The table below gives calculated density of states near the Fermi level and Fermi velocity for 7 crystals that contain nitrogen, obtained with PBEsol as implemented in VASP. Mean atomic mass depends only on the formula, so it is listed as given rather than computed.

| crystal | structure | DOS within 0.2 eV of the Fermi level (states/eV per atom) | mean Fermi velocity (×10⁵ m/s) | mean atomic mass (u) |
|---|---|---|---|---|
| BN | WC type | 0.21 | 8.822 | 12.4 |
| TaVN2 | P3m1 | 0.41 | 2.634 | 65.0 |
| HfCrCN | P4/mmm | 0.49 | 3.789 | 64.1 |
| GaInSbN | P4/mmm | 0.57 | 6.600 | 80.1 |
| In2SbN | P4/mmm | 0.58 | 5.341 | 91.4 |
| TiCrSiN | R3m | 0.94 | 2.200 | 35.5 |
| Co2IN | P3m1 | 1.03 | 2.199 | 64.7 |

As a rule, though not without exception, a higher density of states near the Fermi level is accompanied by a lower Fermi velocity in this set. The trend does not hold for GaInSbN and TaVN2. Although GaInSbN has the higher density of states near the Fermi level of the two (0.57 states/eV per atom versus 0.41 states/eV per atom), its Fermi velocity of 6.600 ×10⁵ m/s is higher than that of TaVN2 (2.634 ×10⁵ m/s). Across the set, density of states near the Fermi level ranges from 0.21 states/eV per atom for BN to 1.03 states/eV per atom for Co2IN.